### A table of maximum shift of a host atom, density of states near the Fermi level and outward shift of the neighbours for point defects in crystals that contain gallium

For 7 point defects in crystals that contain gallium, the maximum shift of a host atom, density of states near the Fermi level and outward shift of the neighbours were calculated with PBEsol in VASP, and the table gathers the results.

| crystal | crystal structure | defect | max. shift of a host atom (Å) | DOS within 0.4 eV of the Fermi level (states/eV per atom) | mean outward shift of neighbours (Å) |
|---|---|---|---|---|---|
| AlGa4PN4 | R3m | N vacancy (site 2 of 4), cell of 29 atoms | 0.150 | 0.16 | -0.09 |
| ZnAl2Ga2Pt | R3m | Ga vacancy (4-fold site), cell of 23 atoms | 0.233 | 0.37 | -0.09 |
| Ga2RhRu | Heusler | Ga-on-Ru antisite, cell of 32 atoms | 0.095 | 0.27 | 0.10 |
| MnGa4 | Im-3m | Mn vacancy, cell of 29 atoms | 0.129 | 0.43 | -0.10 |
| Ga2AsN | P3m1 | Ga vacancy (4-fold site), cell of 35 atoms | 0.448 | 0.15 | 0.10 |
| Nb6AlGa | Pm-3 | Nb-on-Ga antisite, cell of 32 atoms | 0.040 | 1.12 | 0.02 |
| Zr2Ga | I4/mcm | Zr-on-Ga antisite, cell of 24 atoms | 0.060 | 0.92 | 0.05 |

Sorting the table by maximum shift of a host atom reveals a broad trend: crystals with a larger maximum shift of a host atom mostly have a lower density of states near the Fermi level. One pair that goes against it is the Ga vacancy in ZnAl2Ga2Pt and the N vacancy in AlGa4PN4. Although the Ga vacancy in ZnAl2Ga2Pt has the larger maximum shift of a host atom, 0.233 Å compared with 0.150 Å, its density of states near the Fermi level of 0.37 states/eV per atom is higher than the 0.16 states/eV per atom of the N vacancy in AlGa4PN4.